In the table below are the density and lattice parameter c of 6 crystals of space group I4/mcm. These values were not taken from elsewhere but calculated by us with rev-vdW-DF2 in VASP.

| crystal | density (g/cm³) | c (Å) |
|---|---|---|
| TiSb2 | 7.47 | 5.776 |
| CdGeS2 | 3.99 | 5.867 |
| GaInSe2 | 5.55 | 6.381 |
| GaInTe2 | 6.10 | 6.803 |
| CdGeSe2 | 6.24 | 6.910 |
| CdGeTe2 | 6.51 | 6.969 |

No consistent trend links the density to the lattice parameter c across these crystals. The density ranges from 3.99 g/cm³ for CdGeS2 up to 7.47 g/cm³ for TiSb2. The values CdGeS2 3.99 g/cm³, CdGeSe2 6.24 g/cm³, CdGeTe2 6.51 g/cm³ show the density rising with every step down the group of the one element that changes.